Table of calculated maximum shift of a host atom, outward shift of the neighbours and defect formation energy: point defects in crystals that contain silicon

Below are 8 point defects in crystals that contain silicon, each with its maximum shift of a host atom, outward shift of the neighbours and defect formation energy as calculated with MACE-MPA-0 in MACE 0.3.16.

```
crystal  crystal structure                                                                              defect  max. shift of a host atom (Å)  mean outward shift of neighbours (Å)  defect formation energy (eV)
Si3Ge2                R-3m                                          Si vacancy (site 2 of 3), cell of 29 atoms                            2.0                                -0.540                         1.626
Si6SnPb                R3m                                                        Sn vacancy, cell of 31 atoms                            1.3                                -0.458                         0.482
Si3Ge5               P-42m  Ge vacancy (next to 4 Ge), −1% biaxial strain in the (001) plane, cell of 31 atoms                            0.3                                -0.332                         2.067
Si5Ge2C               Pmm2                                          Si vacancy (site 2 of 3), cell of 31 atoms                            0.5                                -0.317                         1.153
W2MoSi6               C222                                                         W vacancy, cell of 35 atoms                            0.1                                -0.071                         2.257
Si5Ge               Cmc2_1                                          Si vacancy (site 5 of 5), cell of 35 atoms                            0.2                                -0.065                         2.334
ZrTiSi2             Pmc2_1                                                        Ti vacancy, cell of 31 atoms                            0.0                                -0.018                         3.168
W3MoSi8               P2/m                                    W-on-Si antisite (site 3 of 4), cell of 24 atoms                            0.1                                 0.017                         2.951
```

- The W-on-Si antisite in W3MoSi8 has the largest outward shift of the neighbours in the table, at 0.017 Å, and the Si vacancy in Si3Ge2 the smallest, at -0.540 Å.
- The table shows a tendency for the maximum shift of a host atom to decrease as the outward shift of the neighbours increases.
- The tendency does not hold between the Si vacancy in Si5Ge2C and the Ge vacancy in Si3Ge5: the outward shift of the neighbours is -0.317 Å for the Si vacancy in Si5Ge2C and -0.332 Å for the Ge vacancy in Si3Ge5, but the maximum shift of a host atom is 0.5 Å for the Si vacancy in Si5Ge2C and 0.3 Å for the Ge vacancy in Si3Ge5, so the Si vacancy in Si5Ge2C has the larger maximum shift of a host atom.